**Results for films with (100) faces: work function, surface energy, mean nearest-neighbour distance and density of states near the Fermi level**

Here you will find 11 films with (100) faces together with their work function, surface energy, mean nearest-neighbour distance and density of states near the Fermi level. Every value comes from a PBEsol calculation run in the unnamed plane-wave code.

```
crystal,crystal structure,film,work function (eV),surface energy (J/m²),mean nearest-neighbour distance (Å),DOS within 0.2 eV of the Fermi level (states/eV per atom)
Sc5GeTe4(100),I4/m,18.2 Å,3.3,0.84,2.737,0.56
LaMg2Zn2(100),I4/mmm,6.5 Å,3.4,1.01,2.720,0.91
TiGe2(100),Fddd,8.7 Å,4.0,1.77,2.550,0.65
Cu2SnTe3(100),Imm2,6.5 Å,4.7,0.40,2.545,0.38
VNi2(100),Immm,5.0 Å,4.5,3.06,2.393,1.60
ThCo2Si2(100),I4/mmm,6.0 Å,4.2,2.13,2.367,0.86
CoNiSi2(100),P2_1,8.8 Å,5.0,2.31,2.246,0.56
ZrHf4C5(100),C2/m,14.1 Å,3.8,4.23,2.217,0.38
Ti4MoN5(100),C2/m,12.9 Å,4.1,2.94,2.014,0.43
NbWO4(100),Cmmm,7.0 Å,5.2,1.48,1.933,0.75
VO2(100),Pnma,4.6 Å,5.5,0.53,1.784,0.40
```

The largest mean nearest-neighbour distance in this set belongs to Sc5GeTe4(100) (2.737 Å). The smallest belongs to VO2(100) (1.784 Å). The mean nearest-neighbour distance mostly runs against the work function: when the work function is larger, the mean nearest-neighbour distance is usually smaller.

The trend does not hold for Cu2SnTe3(100) and ZrHf4C5(100). Cu2SnTe3(100) has a larger work function than ZrHf4C5(100) (4.7 eV and 3.8 eV). Its mean nearest-neighbour distance of 2.545 Å is still larger than the 2.217 Å of ZrHf4C5(100). VNi2(100) likewise does not follow the tendency when set against Ti4MoN5(100). With 4.5 eV, its work function is larger than the 4.1 eV of Ti4MoN5(100), while its mean nearest-neighbour distance is larger, at 2.393 Å compared with 2.014 Å.